For 9 indium vacancies, maximum atomic spin moment and defect formation energy were calculated with GPAW at the PBE level, and the results are collected below.

\begin{tabular}{lrrrr}
\hline
crystal & crystal structure & defect & max. spin moment of an atom (μB) & defect formation energy (eV) \\
\hline
AlInO3 & R3m & In vacancy, cell of 34 atoms & 0.24 & 7.7 \\
LiInSe2 & Pna2\_1 & In vacancy, cell of 31 atoms & 0.18 & 4.0 \\
AlInCdO4 & R3m & In vacancy, cell of 27 atoms & 0.27 & 8.0 \\
Sc2AlInO6 & R3 & In vacancy, cell of 39 atoms & 0.33 & 7.2 \\
GaInSb2 & P-4m2 & In vacancy, cell of 31 atoms & 0.06 & 2.3 \\
In2CdO4 & spinel & In vacancy, cell of 27 atoms & 0.27 & 8.3 \\
InCuO2 & P6\_3/mmc & In vacancy, cell of 31 atoms & 0.23 & 5.8 \\
AlIn3O6 & R3 & In vacancy (site 3 of 3), cell of 39 atoms & 0.26 & 7.9 \\
ScIn3O6 & R3 & In vacancy (site 3 of 3), cell of 29 atoms & 0.38 & 8.0 \\
\hline
\end{tabular}

At 0.38 μB, the maximum atomic spin moment of the In vacancy in ScIn3O6 is the largest in the set, while the In vacancy in GaInSb2 comes lowest with 0.06 μB. In general, the defect formation energy is higher where the maximum atomic spin moment is larger, with some exceptions. The trend does not hold for the In vacancy in Sc2AlInO6 and the In vacancy in AlIn3O6. Although the In vacancy in Sc2AlInO6 has the larger maximum atomic spin moment (0.33 μB against 0.26 μB), its defect formation energy is lower: 7.2 eV against 7.9 eV.